Comparing outward shift of the neighbours and maximum shift of a host atom across point defects in crystals that contain antimony

The outward shift of the neighbours and maximum shift of a host atom shown below were not measured but calculated, with PBE+D3(BJ) in VASP, for 8 point defects in crystals that contain antimony.

| crystal | crystal structure | defect | mean outward shift of neighbours (Å) | max. shift of a host atom (Å) |
|---|---|---|---|---|
| SbI3 | P-31m | I vacancy, cell of 23 atoms | −0.22 | 0.3 |
| BiSbSe3 | R3m | Se vacancy (next to 3 Bi), cell of 34 atoms | −0.15 | 0.2 |
| BiSb3Te6 | R3m | Te vacancy (site 5 of 6), cell of 29 atoms | −0.15 | 0.2 |
| Sb2Te3 | Pnma | Sb vacancy (7-fold site), cell of 39 atoms | −0.12 | 0.6 |
| SbSI | Pnma | Sb-on-I antisite, cell of 24 atoms | −0.09 | 0.2 |
| Sb2Se3 | R-3m | Se-on-Sb antisite, cell of 35 atoms | −0.08 | 0.1 |
| AgSbBr4 | P2/m | Ag vacancy, cell of 23 atoms | 0.00 | 0.2 |
| InSb3Te3Se3 | P1 | Se-on-Sb antisite (site 3 of 3), cell of 30 atoms | 0.05 | 0.3 |

It is worth checking whether the maximum shift of a host atom and the outward shift of the neighbours are related, but in this table there is no clear connection between them. If we sort the table by outward shift of the neighbours, the Se-on-Sb antisite in InSb3Te3Se3 comes out on top with 0.05 Å, and the I vacancy in SbI3 sits at the bottom with −0.22 Å.